## Calculated transverse speed of sound and elastic constant C44 for crystals of space group P3m1 that contain tin

Calculations with PBEsol in the unnamed code provide the transverse speed of sound and elastic constant C44 of the 10 crystals of space group P3m1 that contain tin compiled below.

| crystal | transverse speed of sound (km/s) | C44 (GPa) |
|---|---|---|
| NiAuSnSb | 1.901 | 40.06 |
| AuPd2Sn | 1.101 | 27.03 |
| Sn2PbSe2S | 2.179 | 50.50 |
| Si7SnC8 | 6.463 | 131.80 |
| CuAuPdSn2 | 1.246 | 19.37 |
| SiGe3Sn2 | 2.625 | 32.61 |
| InAu2SnSb | 0.794 | 11.54 |
| Si2Ge2SnC | 3.481 | 50.58 |
| Ge3Sn2C | 2.549 | 34.55 |
| Si3Sn | 3.369 | 35.41 |

A higher elastic constant C44 generally goes with a higher transverse speed of sound in this set. NiAuSnSb and SiGe3Sn2 run counter to this trend. The elastic constant C44 is 40.06 GPa for NiAuSnSb and 32.61 GPa for SiGe3Sn2, whereas the transverse speed of sound is 1.901 km/s and 2.625 km/s, so that the transverse speed of sound of NiAuSnSb is lower despite its higher elastic constant C44. Another exception is found in Sn2PbSe2S relative to Si3Sn: the elastic constant C44 is higher for Sn2PbSe2S (50.50 GPa versus 35.41 GPa), whereas the transverse speed of sound is lower for Sn2PbSe2S (2.179 km/s versus 3.369 km/s). Separating the 4 crystals that contain silicon from the others gives mean transverse speed of sound values of 3.985 km/s and 1.628 km/s, respectively. The transverse speed of sound ranges from 0.794 km/s for InAu2SnSb to 6.463 km/s for Si7SnC8. It should be kept in mind that such calculations do not show whether every crystal listed can be made. Some have so far been described only on paper.